## Crystals that contain molybdenum and their band gaps

For 12 crystals that contain molybdenum we calculated the band gaps with HSE06 in the unnamed code, and the table collects those values. One thing to keep in mind: the structures were relaxed beforehand with a different method, PBE+D3(BJ). The mean atomic mass isn't something we calculated. It follows directly from the formula.

| crystal | band gap (eV) | mean atomic mass (u) |
|---|---|---|
| Mo2S3O3 (Cmm2) | 0.000 | 42.0 |
| WMoSe4 (P-6m2) | 1.254 | 99.3 |
| W4Mo3SnS16 (P-6m2) | 0.000 | 69.0 |
| WMoTe4 (P-6m2) | 1.006 | 131.7 |
| WMoS4 (P-6m2) | 1.317 | 68.0 |
| Mo2Se3S (P3m1) | 1.148 | 76.8 |
| Mo2TeSe2S (P3m1) | 0.804 | 84.9 |
| WMoO4 (P-6m2) | 0.968 | 57.3 |
| MoSeS (P6_3mc) | 1.187 | 69.0 |
| VMoTe2S2 (P3m1) | 0.000 | 77.7 |
| MoSeS (P-6m2) | 1.081 | 69.0 |
| Mo4Te3 (R-3m) | 0.000 | 109.5 |

In the series WMoO4 0.968 eV, WMoS4 1.317 eV, WMoSe4 1.254 eV, WMoTe4 1.006 eV, one element is swapped for the next one down its group, but the band gap doesn't follow a steady direction. Knowing the mean atomic mass of a crystal in this table doesn't really tell you much about its band gap. So two crystals can match in mean atomic mass and still differ in band gap: W4Mo3SnS16 and WMoS4 have 69.0 u and 68.0 u, but 0.000 eV and 1.317 eV. The 5 crystals that contain selenium have a mean band gap of 1.095 eV, and the rest have one of 0.470 eV.